The table below collects the formation energy, lattice parameter a and density for 6 crystals of space group I4mm, computed with PBEsol in the unnamed code.

```
crystal     formation energy (eV/atom)   a (Å)  density (g/cm³)
Zr3HfIn4N8                       -0.80  4.5465             8.71
RbKNb2O6                         -2.56  5.6335             5.15
BaPtSi3                          -0.71  4.3834             7.22
Ti2SnPbO6                        -2.37  5.3900             6.61
ZrHf3In4N8                       -0.78  4.5311            10.25
ThOsSi3                          -0.72  4.2147             9.58
```

If we look down the formation energy column, BaPtSi3 has the highest formation energy, -0.71 eV/atom, while RbKNb2O6 has the lowest formation energy, -2.56 eV/atom. As a rough rule in this table, a larger lattice parameter a goes along with a lower formation energy, with some exceptions. Not every pair fits. With 4.3834 Å, BaPtSi3 has a larger lattice parameter a than ThOsSi3 (4.2147 Å), and still its formation energy of -0.71 eV/atom is higher than that of ThOsSi3, -0.72 eV/atom.